Using r2SCAN in VASP 6.6.1, we obtained the maximum atomic spin moment and gap between filled and empty levels of 13 point defects in crystals that contain oxygen. The table shows them. Before these calculations, all structures had been relaxed with PBEsol.

```json
[
  {"crystal": "ZnGa4CdO8", "crystal structure": "F-43m", "defect": "Ni-doped, cell of 28 atoms", "max. spin moment of an atom (μB)": 0.91, "gap between filled and empty levels (eV)": 0.00},
  {"crystal": "Ga2CuAgO4", "crystal structure": "P-6m2", "defect": "Ga vacancy, cell of 31 atoms", "max. spin moment of an atom (μB)": 0.30, "gap between filled and empty levels (eV)": 0.00},
  {"crystal": "VCr2O6", "crystal structure": "P4_2/mnm", "defect": "Fe-doped, cell of 36 atoms", "max. spin moment of an atom (μB)": 2.38, "gap between filled and empty levels (eV)": 0.00},
  {"crystal": "TiWO5", "crystal structure": "Cc", "defect": "Nb-doped, cell of 28 atoms", "max. spin moment of an atom (μB)": 0.27, "gap between filled and empty levels (eV)": 0.05},
  {"crystal": "SiO2", "crystal structure": "P4_32_12", "defect": "25% B", "max. spin moment of an atom (μB)": 0.23, "gap between filled and empty levels (eV)": 0.06},
  {"crystal": "ScAlIn2O6", "crystal structure": "R3", "defect": "In vacancy (site 1 of 2), cell of 39 atoms", "max. spin moment of an atom (μB)": 0.51, "gap between filled and empty levels (eV)": 0.36},
  {"crystal": "WMoO6", "crystal structure": "Cmm2", "defect": "4.17% N", "max. spin moment of an atom (μB)": 0.52, "gap between filled and empty levels (eV)": 0.54},
  {"crystal": "YAlO3", "crystal structure": "Imma", "defect": "Zr-doped, cell of 40 atoms", "max. spin moment of an atom (μB)": 0.67, "gap between filled and empty levels (eV)": 0.66},
  {"crystal": "MoPO5", "crystal structure": "P4/n", "defect": "Mo vacancy, cell of 27 atoms", "max. spin moment of an atom (μB)": 1.46, "gap between filled and empty levels (eV)": 0.74},
  {"crystal": "YTaO4", "crystal structure": "P2/c", "defect": "H-doped, cell of 24 atoms", "max. spin moment of an atom (μB)": 0.61, "gap between filled and empty levels (eV)": 0.75},
  {"crystal": "LiAsO3", "crystal structure": "R-3", "defect": "F-doped, cell of 40 atoms", "max. spin moment of an atom (μB)": 0.28, "gap between filled and empty levels (eV)": 0.87},
  {"crystal": "TiMnO3", "crystal structure": "R3c", "defect": "Ni-doped, cell of 40 atoms", "max. spin moment of an atom (μB)": 4.35, "gap between filled and empty levels (eV)": 1.08},
  {"crystal": "GeSnO4", "crystal structure": "Cmmm", "defect": "N-doped, cell of 24 atoms", "max. spin moment of an atom (μB)": 0.64, "gap between filled and empty levels (eV)": 1.73}
]
```

In this table, maximum atomic spin moment and gap between filled and empty levels show no clear relation.